The 10 films with (10-10) faces in the table below were calculated with PBEsol in Quantum ESPRESSO, and for each we give the maximum atomic spin moment, work function, density of states near the Fermi level and surface energy.

```
crystal	crystal structure	film	max. spin moment of an atom (μB)	work function (eV)	DOS within 0.2 eV of the Fermi level (states/eV per atom)	surface energy (J/m²)
CrFe2(10-10)	P-3m1	13.7 Å	2.3	4.6	1.0	3.294
ZrMn2(10-10)	P6_3/mmc	12.6 Å	2.9	3.7	1.3	2.583
CoRh(10-10)	NiAs type	9.0 Å	2.0	5.0	1.4	2.436
Ni(10-10)	hcp	8.5 Å	0.7	5.1	1.8	2.368
NiPt(10-10)	R-3m	3.9 Å	0.9	5.3	1.8	2.300
VPtSi(10-10)	P6_3/mmc	14.6 Å	0.0	5.1	0.9	1.912
FeGe(10-10)	P6/mmm	9.9 Å	2.1	4.5	0.7	1.787
FeSb(10-10)	NiAs type	3.4 Å	2.4	4.6	1.2	1.156
CoAg(10-10)	NiAs type	9.2 Å	1.8	4.8	1.0	0.986
MnCoS2(10-10)	P-3m1	5.7 Å	1.7	5.2	0.7	0.559
```

On the whole, the work function falls as the maximum atomic spin moment rises. NiPt(10-10) and VPtSi(10-10) run against this pattern. NiPt(10-10) has the larger maximum atomic spin moment (0.9 μB vs. 0.0 μB), and still its work function, 5.3 eV, is larger than the 5.1 eV found for VPtSi(10-10). ZrMn2(10-10) has the largest maximum atomic spin moment in the table, at 2.9 μB, and VPtSi(10-10) has the smallest maximum atomic spin moment, at 0.0 μB.